# Sheets that contain oxygen: band gap and layer spacing

The band gap and layer spacing of 8 sheets that contain oxygen were calculated with r2SCAN+D3(BJ) in the unnamed code and are gathered in the table that follows.

\begin{tabular}{lrrr}
\hline
crystal & form & band gap (eV) & layer spacing (Å) \\
\hline
NaTiWO4 & 2 layers & 0.0 & 10.4572 \\
Cu2Bi2SeSO2 & 2 layers & 0.0 & 8.8617 \\
CdSn5O6 & 2 layers & 0.4 & 4.7819 \\
ZnH2O2 & 3 layers & 3.0 & 4.5383 \\
CuSnO2 & 2 layers & 0.0 & 4.5049 \\
VMoO5 & 2 layers & 0.7 & 4.3462 \\
LiHO & 3 layers & 4.6 & 4.1462 \\
Au2SO4 & 4 layers & 1.5 & 4.0157 \\
\hline
\end{tabular}

- Sorting the table by band gap shows the layer spacing changing in the opposite direction in most cases, if not in all.
- Not every pair follows it, however. For CdSn5O6 the band gap is 0.4 eV and for CuSnO2 it is 0.0 eV, so CdSn5O6 has the larger band gap, but its layer spacing of 4.7819 Å is larger than the 4.5049 Å found for CuSnO2.
- Of the crystals in the table, NaTiWO4 has the largest layer spacing, at 10.4572 Å, and Au2SO4 has the smallest, at 4.0157 Å.